Results for crystals of space group Fm-3m: mean nearest-neighbour distance and density of states near the Fermi level

The following table holds results for 16 crystals of space group Fm-3m, namely their mean nearest-neighbour distance and density of states near the Fermi level. These were computed with PBEsol in VASP.

| crystal | mean nearest-neighbour distance (Å) | DOS within 0.2 eV of the Fermi level (states/eV per atom) |
|---|---|---|
| ZrFeF6 | 2.02 | 0.798 |
| Ca2ReWO6 | 2.11 | 0.293 |
| TaRuSn2O6 | 2.14 | 0.351 |
| TiSn2BiO6 | 2.15 | 0.202 |
| NaNdTa2O6 | 2.16 | 0.921 |
| SrIrPb2O6 | 2.16 | 0.590 |
| K2AgWF6 | 2.28 | 1.725 |
| Cs2AgPdF6 | 2.30 | 0.386 |
| LaH3 | 2.38 | 0.086 |
| Fe3Pd | 2.52 | 0.979 |
| Cs2IrCl6 | 2.60 | 0.744 |
| La2MnGa6 | 2.65 | 0.339 |
| CoW3 | 2.66 | 1.113 |
| Rb2InCuCl6 | 2.68 | 0.166 |
| Zr3Sn | 3.03 | 1.452 |
| In3Bi | 3.29 | 0.548 |

The values in the table do not show any clear tendency linking the mean nearest-neighbour distance with the density of states near the Fermi level. The density of states near the Fermi level ranges from 0.086 states/eV per atom for LaH3 to 1.725 states/eV per atom for K2AgWF6.